## Calculated density and minimum optical phonon frequency of crystals that contain mercury

For 17 crystals that contain mercury, the density and minimum optical phonon frequency were calculated with r2SCAN in GPAW and are given below. The mean atomic mass is not a result of the calculations. It follows from the formula.

```json
[
  {"crystal": "HgTe (P6_422)", "density (g/cm³)": 8.6, "mean atomic mass (u)": 164, "min. optical phonon at Γ (cm⁻¹)": -25.52},
  {"crystal": "Hg4TeSe3 (P-43m)", "density (g/cm³)": 7.8, "mean atomic mass (u)": 146, "min. optical phonon at Γ (cm⁻¹)": 15.89},
  {"crystal": "CdHg2Te3 (P3m1)", "density (g/cm³)": 7.0, "mean atomic mass (u)": 149, "min. optical phonon at Γ (cm⁻¹)": 19.97},
  {"crystal": "HgTe (P3_221)", "density (g/cm³)": 8.5, "mean atomic mass (u)": 164, "min. optical phonon at Γ (cm⁻¹)": 20.10},
  {"crystal": "ZnHg3Te4 (P-4m2)", "density (g/cm³)": 7.3, "mean atomic mass (u)": 147, "min. optical phonon at Γ (cm⁻¹)": 20.84},
  {"crystal": "HgTe (wurtzite)", "density (g/cm³)": 7.6, "mean atomic mass (u)": 164, "min. optical phonon at Γ (cm⁻¹)": 20.84},
  {"crystal": "GaAgHg2Te4 (I-4)", "density (g/cm³)": 6.9, "mean atomic mass (u)": 136, "min. optical phonon at Γ (cm⁻¹)": 22.23},
  {"crystal": "Zn3HgSe4 (P3m1)", "density (g/cm³)": 6.1, "mean atomic mass (u)": 89, "min. optical phonon at Γ (cm⁻¹)": 25.75},
  {"crystal": "LiGaHg2Te4 (I-4)", "density (g/cm³)": 6.3, "mean atomic mass (u)": 124, "min. optical phonon at Γ (cm⁻¹)": 26.01},
  {"crystal": "ZnHgS2 (P6_3mc)", "density (g/cm³)": 6.1, "mean atomic mass (u)": 83, "min. optical phonon at Γ (cm⁻¹)": 26.38},
  {"crystal": "Zn3HgSe4 (P-4m2)", "density (g/cm³)": 6.1, "mean atomic mass (u)": 89, "min. optical phonon at Γ (cm⁻¹)": 26.71},
  {"crystal": "MgHgTe2 (R3m)", "density (g/cm³)": 5.8, "mean atomic mass (u)": 120, "min. optical phonon at Γ (cm⁻¹)": 28.57},
  {"crystal": "ZnHgTeS (P3m1)", "density (g/cm³)": 6.5, "mean atomic mass (u)": 106, "min. optical phonon at Γ (cm⁻¹)": 29.17},
  {"crystal": "MgHgTeSe (R3m)", "density (g/cm³)": 5.8, "mean atomic mass (u)": 108, "min. optical phonon at Γ (cm⁻¹)": 32.11},
  {"crystal": "NiHg4 (Im-3m)", "density (g/cm³)": 12.6, "mean atomic mass (u)": 172, "min. optical phonon at Γ (cm⁻¹)": 37.05},
  {"crystal": "Hg2Pt (P4/mmm)", "density (g/cm³)": 14.7, "mean atomic mass (u)": 199, "min. optical phonon at Γ (cm⁻¹)": 53.14},
  {"crystal": "HgPd (P4/mmm)", "density (g/cm³)": 14.4, "mean atomic mass (u)": 154, "min. optical phonon at Γ (cm⁻¹)": 116.78}
]
```

The highest minimum optical phonon frequency belongs to HgPd and the lowest minimum optical phonon frequency to HgTe (P6_422). Sorting by minimum optical phonon frequency leaves the mean atomic mass without a recognizable pattern. The mean minimum optical phonon frequency is 19.11 cm⁻¹ for the 11 crystals that contain tellurium and 47.63 cm⁻¹ for all others. A negative value in the phonon frequency column marks an imaginary mode, so the structure in question is not stable in this form. Not all of these crystals are necessarily accessible in practice. Some have so far only been computed.